The table below lists the Grüneisen parameter, entropy at 298 K and longitudinal speed of sound of 13 crystals that contain antimony, all calculated with PBEsol in VASP.

```
crystal      structure  Grüneisen parameter at 300 K  entropy at 298 K (J/(K·mol of atoms))  longitudinal speed of sound (km/s)
PdSb         NiAs type                         2.092                                  42.08                                4.25
NiSb         NiAs type                         1.960                                  35.20                                4.80
LuY3Pt4Sb4       P-43m                         1.815                                  38.84                                4.23
LuYPt2Sb2        P-4m2                         1.808                                  39.28                                4.12
Sc2SbP          P4/mmm                         1.802                                  30.62                                5.59
Sc4NiPd3Sb4      P-43m                         1.677                                  32.76                                5.10
Nb2FeRuSb2       P-4m2                         1.632                                  29.19                                5.66
TaNbRu2Sb2       P-4m2                         1.622                                  31.26                                5.26
PdSbS            P2_13                         1.381                                  33.76                                4.62
CaSb2O6          P-31m                         0.868                                  18.34                                5.82
PbSb2O6          P-31m                         0.844                                  22.05                                4.88
Ga2SbP            P3m1                         0.746                                  33.03                                4.72
AlIn2Sb3          P3m1                         0.483                                  40.85                                3.82
```

In most cases, the crystal with the higher entropy at 298 K has the lower longitudinal speed of sound. A counterexample is found in PdSb and LuYPt2Sb2: 42.08 J/(K·mol of atoms) against 39.28 J/(K·mol of atoms) in entropy at 298 K, so PdSb has the higher entropy at 298 K, but 4.25 km/s against 4.12 km/s in longitudinal speed of sound, so its longitudinal speed of sound is higher. Of the crystals in the table, CaSb2O6 has the highest longitudinal speed of sound, 5.82 km/s, and AlIn2Sb3 has the lowest, 3.82 km/s.